Crystals of space group P4mm: elastic constant C12, formation energy and elastic constant C13

I calculated the elastic constant C12, formation energy and elastic constant C13 of 10 crystals of space group P4mm with PET-OMat-S, using UPET, and collected the results in the following table. These calculations did not show whether all of these crystals can actually be made, and some of them exist only on paper.

```
crystal	C12 (GPa)	formation energy (eV/atom)	C13 (GPa)
V2CrWN2	187.55	-0.665	195
TiTaNbCo9	167.50	-0.220	167
NiPd3PtSi5	163.93	-0.259	160
TiZn2Ni2Au	140.24	-0.302	128
TiAlCoCu	103.67	-0.366	121
Ti2Al3NiRu4	127.15	-0.700	112
YSc4InN6	65.20	-1.528	105
MnFeNi2	30.38	0.003	104
Cd3CoAgAu3	80.84	0.034	89
Ti2TaAl11Ni2	78.28	-0.334	71
```

When the crystals were compared, those with a higher elastic constant C12 mostly also had a higher elastic constant C13. This did not hold for Cd3CoAgAu3 and YSc4InN6. The elastic constant C12 of Cd3CoAgAu3 was higher, 80.84 GPa against 65.20 GPa, yet its elastic constant C13 was lower, 89 GPa against 105 GPa. The 3 crystals that contain aluminium had a mean elastic constant C13 of 101 GPa, while the mean for the remaining crystals was 135 GPa. V2CrWN2 had the highest elastic constant C13 of all the crystals, 195 GPa, whereas the elastic constant C13 of Ti2TaAl11Ni2 was the lowest, 71 GPa.